## Crystals that contain copper: calculated Fermi velocity and density of states near the Fermi level

We report the Fermi velocity and density of states near the Fermi level of 12 crystals that contain copper, calculated at the PBEsol level with GPAW. Prior to these calculations, all structures were relaxed using PBE. The column for mean atomic mass is taken from the formula and is not a result of the calculations.

| crystal | structure | mean atomic mass (u) | mean Fermi velocity (×10⁵ m/s) | DOS within 0.2 eV of the Fermi level (states/eV per atom) |
|---|---|---|---|---|
| AlNiCu | I-4m2 | 50 | 6.92 | 0.556 |
| AlNiCu | Imm2 | 50 | 6.13 | 0.483 |
| Al2CuAg | Imm2 | 56 | 8.95 | 0.256 |
| Al2CuAg | P-6m2 | 56 | 8.59 | 0.266 |
| CuInS2 | C2/m | 61 | 4.01 | 0.302 |
| ZnCu | CsCl type | 64 | 12.80 | 0.253 |
| InCuSe2 | C2/m | 84 | 4.48 | 0.442 |
| CoNiCuPt | P4mm | 94 | 2.98 | 1.013 |
| GaNiCuAu | F-43m | 97 | 7.64 | 0.458 |
| NiCuIr | P3m1 | 105 | 2.69 | 1.236 |
| InCuTe2 | C2/m | 108 | 5.86 | 0.659 |
| CuAu | WC type | 130 | 11.02 | 0.309 |

NiCuIr shows the highest density of states near the Fermi level of the set (1.236 states/eV per atom). At the other end lies ZnCu, with 0.253 states/eV per atom. The Fermi velocity and the density of states near the Fermi level broadly move in opposite directions: where the former is higher, the latter is usually lower.

One exception is AlNiCu (I-4m2) relative to CuInS2. The Fermi velocity is 6.92 ×10⁵ m/s for AlNiCu (I-4m2) and 4.01 ×10⁵ m/s for CuInS2, but the density of states near the Fermi level of AlNiCu (I-4m2), 0.556 states/eV per atom, is higher than the 0.302 states/eV per atom of CuInS2. Averaged over the 5 crystals that contain nickel, the density of states near the Fermi level is 0.749 states/eV per atom. For the other crystals the mean is 0.355 states/eV per atom.